**Computed ionisation energy, electron affinity and band gap across films with (10-10) faces**

This table brings together the ionisation energy, electron affinity and band gap of 10 films with (10-10) faces. The numbers come from calculations with HSE06 in VASP 6.6.1. We took structures that had already been relaxed with PBEsol.

| crystal | crystal structure | film | ionisation energy (eV) | electron affinity (eV) | band gap (eV) |
|---|---|---|---|---|---|
| SiGe5C6(10-10) | P31m | 4.8 Å | 5.27 | 4.68 | 0.593 |
| InP(10-10) | wurtzite | 10.8 Å | 5.53 | 3.73 | 1.798 |
| ZnTe(10-10) | – | 7 Å, Te at the surface | 5.69 | 3.02 | 2.667 |
| SiGe3(10-10) | P6_3mc | 10.3 Å, H-capped | 4.84 | 3.34 | 1.504 |
| BP(10-10) | wurtzite | 11.0 Å | 5.43 | 4.16 | 1.265 |
| InAs(10-10) | wurtzite | 14.9 Å | 5.21 | 4.16 | 1.048 |
| Ge(10-10) | P6_3/mmc | 3.5 Å, H-capped | 5.25 | 3.08 | 2.170 |
| MgSn2Br6(10-10) | P-31m | 12.3 Å | 6.53 | 3.63 | 2.892 |
| CdSe(10-10) | wurtzite | 11.2 Å | 6.22 | 4.15 | 2.067 |
| Cd4Se3S(10-10) | – | 15 Å, S at the surface | 6.37 | 4.29 | 2.076 |

Crystals with a larger band gap mostly have a smaller electron affinity, though the trend is not strict. An exception to this trend shows up with Cd4Se3S(10-10) and SiGe3(10-10). Although Cd4Se3S(10-10) has the larger band gap of the two (2.076 eV against 1.504 eV), its electron affinity is larger, at 4.29 eV against 3.34 eV. MgSn2Br6(10-10) does not follow the tendency either. Its band gap of 2.892 eV is larger than the 2.170 eV of Ge(10-10), while its electron affinity of 3.63 eV is larger than that of Ge(10-10), which is 3.08 eV. Among these crystals, SiGe5C6(10-10) has the largest electron affinity, at 4.68 eV, while ZnTe(10-10) has the smallest electron affinity, at 3.02 eV.